Table of minimum direct gap and effective electron mass for crystals of space group Imm2

The table lists the minimum direct gap and effective electron mass of 7 crystals of space group Imm2, calculated with TPSS in VASP. Structures relaxed previously with r2SCAN were used for these calculations. Mean atomic masses were determined from the formulae and are not outputs of the calculations.

| crystal | minimum direct gap (eV) | mean atomic mass (u) | electron mass (mₑ) |
|---|---|---|---|
| Cd5Te4Se | 0.7 | 115 | 0.071 |
| Cd3TeSeS | 0.7 | 96 | 0.082 |
| Zn5Te4Se | 1.2 | 92 | 0.099 |
| Zn3TeSeS | 1.3 | 72 | 0.122 |
| Zn5SeS4 | 2.0 | 53 | 0.164 |
| Mg5SeS4 | 3.2 | 33 | 0.251 |
| CsRbO2 | 2.3 | 63 | 0.609 |

For CsRbO2, an effective electron mass of 0.609 mₑ is obtained, the largest in the table. The smallest, 0.071 mₑ, is obtained for Cd5Te4Se. A larger effective electron mass mostly goes with a larger minimum direct gap. The tendency does not hold for CsRbO2 compared with Mg5SeS4. With effective electron mass values of 0.609 mₑ and 0.251 mₑ, their minimum direct gaps are 2.3 eV and 3.2 eV, so the minimum direct gap of CsRbO2 is smaller.